Table: maximum shift of a host atom, defect formation energy and outward shift of the neighbours of gallium vacancies in crystals that contain arsenic

The table lists maximum shift of a host atom, defect formation energy and outward shift of the neighbours for 11 gallium vacancies in crystals that contain arsenic. All values were calculated with PET-OMAD-S in UPET 0.3.1.

```
crystal	crystal structure	defect	max. shift of a host atom (Å)	defect formation energy (eV)	mean outward shift of neighbours (Å)
Ga3Sb2As	I-4m2	Ga vacancy (next to 4 Sb), cell of 29 atoms	0.449	1.78	-0.433
Ga3Bi2As	Imm2	Ga vacancy (next to 2 As and 2 Bi), cell of 29 atoms	0.466	1.25	-0.299
Ga2AsN	R3m	Ga vacancy (4-fold site), cell of 27 atoms	0.468	0.57	0.093
AlGaBiAs	R3m	Ga vacancy, cell of 27 atoms	0.573	1.63	-0.225
Li4GaAu2As	R3m	Ga vacancy, cell of 31 atoms	0.337	1.51	-0.096
Ga3As2P	I-4m2	Ga vacancy (next to 2 As and 2 P), cell of 29 atoms	0.414	3.53	-0.283
AlGa4As5	Cm	Ga vacancy (site 4 of 4), cell of 29 atoms	0.306	3.19	-0.288
Ga4InAs2P3	R3m	Ga vacancy (site 3 of 4), cell of 29 atoms	0.251	3.25	-0.241
Ga2InAs3	Cm	Ga vacancy (site 1 of 4), cell of 23 atoms	0.437	2.96	-0.260
Ga4As3N	P-43m	Ga vacancy, cell of 31 atoms	0.344	2.32	0.344
GaAlAs2	Cm	Ga vacancy (site 2 of 3), cell of 23 atoms	0.281	3.34	-0.177
```

The Ga vacancy in Ga3As2P has the highest defect formation energy, at 3.53 eV. The Ga vacancy in Ga2AsN has the lowest, at 0.57 eV. Defect formation energy and maximum shift of a host atom tend to move in opposite directions. Where the defect formation energy is higher, the maximum shift of a host atom is usually smaller. The tendency does not hold for the Ga vacancy in Ga3As2P and the Ga vacancy in AlGa4As5. The defect formation energy is 3.53 eV for the Ga vacancy in Ga3As2P and 3.19 eV for the Ga vacancy in AlGa4As5. The maximum shift of a host atom is 0.414 Å for the Ga vacancy in Ga3As2P and 0.306 Å for the Ga vacancy in AlGa4As5, so larger for the Ga vacancy in Ga3As2P.

Two conventions apply. The defects are neutral, and atoms are exchanged with the pure elements.